The formation energy and lattice parameter c of 8 crystals of space group Aem2 were computed at the LDA level with VASP 6.6.1. The table below gives the results. No calculation was needed for the mean atomic mass, which followed from the formula.

| crystal | formation energy (eV/atom) | mean atomic mass (u) | c (Å) |
|---|---|---|---|
| TaNbW2Mo2 | -0.0820 | 138.9 | 13.39 |
| GaInAg2Te4 | -0.1735 | 113.8 | 12.51 |
| Hg2GeSe4 | -0.1688 | 112.8 | 11.30 |
| In4Sb2AsP | -0.1306 | 101.1 | 12.34 |
| Sc2CdS4 | -1.3765 | 47.2 | 11.09 |
| CaCeCuO4 | -2.7355 | 44.0 | 12.02 |
| CaCeCoO4 | -2.8435 | 43.3 | 11.42 |
| Be2SiSnN4 | -1.0132 | 27.6 | 8.45 |

Crystals with a higher mean atomic mass mostly had a larger lattice parameter c as well. Hg2GeSe4 and CaCeCuO4 went against this tendency. Hg2GeSe4 had the higher mean atomic mass (112.8 u against 44.0 u), yet its lattice parameter c (11.30 Å) was smaller than that of CaCeCuO4 (12.02 Å). Likewise, Sc2CdS4 showed the higher mean atomic mass (47.2 u, compared with 43.3 u for CaCeCoO4), while its lattice parameter c was smaller (11.09 Å, compared with 11.42 Å).